For this table we took 14 crystals that contain lanthanum and ran mBEEF calculations in VASP 6.6.1 to get their band gap, formation energy, mean nearest-neighbour distance and density.

| crystal | band gap (eV) | formation energy (eV/atom) | mean nearest-neighbour distance (Å) | density (g/cm³) |
|---|---|---|---|---|
| La3ScO (Pm-3m) | 0.00 | −1.2411 | 2.761 | 5.98 |
| LaYAl2O6 (P4/mmm) | 3.86 | −3.5627 | 2.010 | 6.03 |
| LaYTi2O6 (P4/mmm) | 0.00 | −3.3339 | 2.099 | 5.88 |
| LaLu2YO6 (P4/mmm) | 1.55 | −3.2174 | 2.268 | 7.54 |
| LaInSe3 (Pnma) | 1.32 | −1.3427 | 2.765 | 6.00 |
| La3GaO (Pm-3m) | 0.00 | −1.4931 | 2.700 | 6.73 |
| La3InO (Pm-3m) | 0.00 | −1.5791 | 2.737 | 7.04 |
| LaScSe3 (Pnma) | 1.82 | −2.0583 | 2.749 | 5.31 |
| LaYSc2O6 (P4/mmm) | 3.06 | −3.4842 | 2.176 | 5.23 |
| La2MgHfO6 (R3) | 4.87 | −3.6673 | 2.118 | 7.35 |
| LaGaO3 (cubic perovskite) | 4.06 | −2.8978 | 2.097 | 7.34 |
| LaYIn2O6 (P4/mmm) | 1.98 | −2.3124 | 2.223 | 6.58 |
| LaYSe3 (Pnma) | 2.35 | −2.1666 | 2.857 | 5.33 |
| La3YO (Pm-3m) | 0.00 | −1.2368 | 2.801 | 6.26 |

Crystals whose formation energy was higher usually had a band gap that was smaller, with some exceptions. An exception we marked was LaScSe3. Its formation energy of −2.0583 eV/atom was higher than the −3.3339 eV/atom of LaYTi2O6, but its band gap of 1.82 eV came out larger than the 0.00 eV of LaYTi2O6.